**Minimum optical phonon frequencies across a set of crystals that contain gallium**

The table lists 13 crystals that contain gallium together with their minimum optical phonon frequencies, as calculated with SevenNet-0 in SevenNet. The mean atomic mass is given by the formula of each crystal and is not an output of the calculations.

| crystal | structure | mean atomic mass (u) | min. optical phonon at Γ (cm⁻¹) |
|---|---|---|---|
| Ga3InN4 | Amm2 | 47.50 | 106 |
| GaMo4P2C | P-3m1 | 65.94 | 68 |
| AlGaSbAs | R3m | 73.35 | 60 |
| Ga3As2P | P3m1 | 65.00 | 59 |
| Mg6GaSn | P4/mmm | 41.78 | 57 |
| Ga2In3P5 | R3m | 63.88 | 41 |
| Ga5Sb2As2P | R3m | 77.30 | 26 |
| AlGa2SbN2 | P3m1 | 52.70 | 23 |
| Ga2In3As3N2 | R3m | 73.67 | 22 |
| Lu2GaPt8Sb | R3m | 175.17 | -55 |
| GaInS2 | I222 | 62.17 | -75 |
| GdGaO3 | R-3c | 54.99 | -94 |
| GaInO3 | R-3c | 46.51 | -167 |

The minimum optical phonon frequency ranges from -167 cm⁻¹ for GaInO3 up to 106 cm⁻¹ for Ga3InN4. Knowing the minimum optical phonon frequency of a crystal in this table tells us little about its mean atomic mass.

Where the table gives a negative frequency, the frequency is really imaginary, so that structure is not stable in the form shown. Whether all of these crystals can be made is not something these calculations tell us, and some are known only on paper.